Here are 9 films with (100) faces that contain germanium with their electron affinity, ionisation energy and band gap. Every value was computed with PBEsol, and the runs were done in the unnamed code.

| crystal | crystal structure | film | electron affinity (eV) | ionisation energy (eV) | band gap (eV) |
|---|---|---|---|---|---|
| Si5Ge4C(100) | Imm2 | 3.7 Å | 4.4 | 5.1 | 0.699 |
| TiGeO4(100) | Cmmm | 12.8 Å | 6.0 | 7.6 | 1.584 |
| ThGeO4(100) | I4_1/amd | 10.9 Å | 3.4 | 7.0 | 3.636 |
| GeO2(100) | rutile | 13.3 Å | 6.3 | 8.3 | 1.973 |
| Zn2GeSnAs4(100) | I-4 | 14.4 Å | 4.6 | 5.0 | 0.435 |
| Si2GeSnC2(100) | I-4m2 | 3.5 Å | 3.6 | 3.8 | 0.204 |
| ZnBeGeSnP4(100) | I-4 | 8.1 Å | 4.3 | 5.0 | 0.679 |
| SiGe(100) | C2/c | 9.6 Å, H-capped | 3.6 | 4.6 | 1.010 |
| SiGeN2O(100) | P2_1 | 19.2 Å | 3.8 | 6.8 | 3.059 |

GeO2(100) stands out with the highest ionisation energy in the table (8.3 eV), and Si2GeSnC2(100) has the lowest ionisation energy (3.8 eV). Crystals with a higher ionisation energy mostly have a larger band gap as well, though the trend is not strict. An exception to this trend shows up with TiGeO4(100) and SiGeN2O(100). Although TiGeO4(100) has the higher ionisation energy of the two (7.6 eV against 6.8 eV), its band gap is smaller, at 1.584 eV against 3.059 eV. The 4 crystals that contain oxygen have a mean ionisation energy of 7.4 eV, compared with 4.7 eV for the rest.